A table of density of states near the Fermi level and degree of spin polarisation near the Fermi level for crystals of two elements

For each of 8 crystals of two elements, the table shows the density of states near the Fermi level and degree of spin polarisation near the Fermi level. These are calculated values (v2-sregTM, VASP 6.6.1). The geometries used here had been relaxed with PBEsol first.

```json
[
  {"crystal": "AlCo3", "structure": "Cu3Au type", "DOS within 0.2 eV of the Fermi level (states/eV per atom)": 0.7, "degree of spin polarisation (%)": 73.9},
  {"crystal": "FeCo3", "structure": "Cu3Au type", "DOS within 0.2 eV of the Fermi level (states/eV per atom)": 0.7, "degree of spin polarisation (%)": 60.2},
  {"crystal": "VPd3", "structure": "I4/mmm", "DOS within 0.2 eV of the Fermi level (states/eV per atom)": 0.8, "degree of spin polarisation (%)": 28.7},
  {"crystal": "MnNi", "structure": "CsCl type", "DOS within 0.2 eV of the Fermi level (states/eV per atom)": 0.8, "degree of spin polarisation (%)": 62.6},
  {"crystal": "TiCo3", "structure": "Cu3Au type", "DOS within 0.2 eV of the Fermi level (states/eV per atom)": 0.9, "degree of spin polarisation (%)": 84.7},
  {"crystal": "TiCu", "structure": "Pmma", "DOS within 0.2 eV of the Fermi level (states/eV per atom)": 1.0, "degree of spin polarisation (%)": 0.4},
  {"crystal": "FeSe", "structure": "NiAs type", "DOS within 0.2 eV of the Fermi level (states/eV per atom)": 1.0, "degree of spin polarisation (%)": 37.2},
  {"crystal": "NiAg", "structure": "P4/mmm", "DOS within 0.2 eV of the Fermi level (states/eV per atom)": 1.1, "degree of spin polarisation (%)": 63.5}
]
```

In this set, the density of states near the Fermi level and the degree of spin polarisation near the Fermi level seem to vary independently of each other. The mean degree of spin polarisation near the Fermi level is 72.9 % among the 3 crystals that contain cobalt and 38.5 % among the others. By degree of spin polarisation near the Fermi level, TiCo3 comes out on top with 84.7 % and TiCu at the bottom with 0.4 %.